Computed values of densities of states near the Fermi level, crystals of three elements

Listed below are the densities of states near the Fermi level of 15 crystals of three elements, as calculated with SCAN in VASP. The atomic positions and cell shapes were relaxed with PBE first. No calculation is involved in the mean atomic mass. It is fixed by the formula.

\begin{tabular}{lrrr}
\hline
crystal & structure & DOS within 0.2 eV of the Fermi level (states/eV per atom) & mean atomic mass (u) \\
\hline
ZrHfN2 & Pmmn & 0.264 & 74.4 \\
NbRuN2 & P3m1 & 0.384 & 55.5 \\
AuRhPb4 & I422 & 0.524 & 188.1 \\
InBP2 & C2/m & 0.230 & 46.9 \\
YbPdBi & half-Heusler & 0.727 & 162.8 \\
TaSiC2 & P6\_3mc & 0.322 & 58.3 \\
AuBi8Sb & C222 & 0.554 & 199.1 \\
Hg2PbP2 & P-4m2 & 0.432 & 134.1 \\
HfTiB2 & P2\_1/m & 0.469 & 62.0 \\
CuAg2Bi & P3m1 & 0.358 & 122.1 \\
Pd4SiGe & P-6m2 & 0.464 & 87.7 \\
ZrTiC2 & R-3m & 0.136 & 40.8 \\
SrRuO3 & I4/mcm & 0.248 & 47.3 \\
Al2CoCu & P4/mmm & 0.281 & 44.1 \\
TiTaN2 & Imm2 & 0.658 & 64.2 \\
\hline
\end{tabular}

In most cases, the crystal with the higher mean atomic mass also has the higher density of states near the Fermi level. An exception: ZrHfN2 has a mean atomic mass of 74.4 u and NbRuN2 one of 55.5 u, so the mean atomic mass of ZrHfN2 is higher. Even so, the density of states near the Fermi level of ZrHfN2 (0.264 states/eV per atom) is lower than that of NbRuN2 (0.384 states/eV per atom).

A further case that runs against the tendency: Hg2PbP2 has a higher mean atomic mass than TiTaN2 (134.1 u and 64.2 u), and still its density of states near the Fermi level is lower, at 0.432 states/eV per atom compared with 0.658 states/eV per atom for TiTaN2. YbPdBi has the highest density of states near the Fermi level of all entries (0.727 states/eV per atom), while ZrTiC2 has the lowest (0.136 states/eV per atom).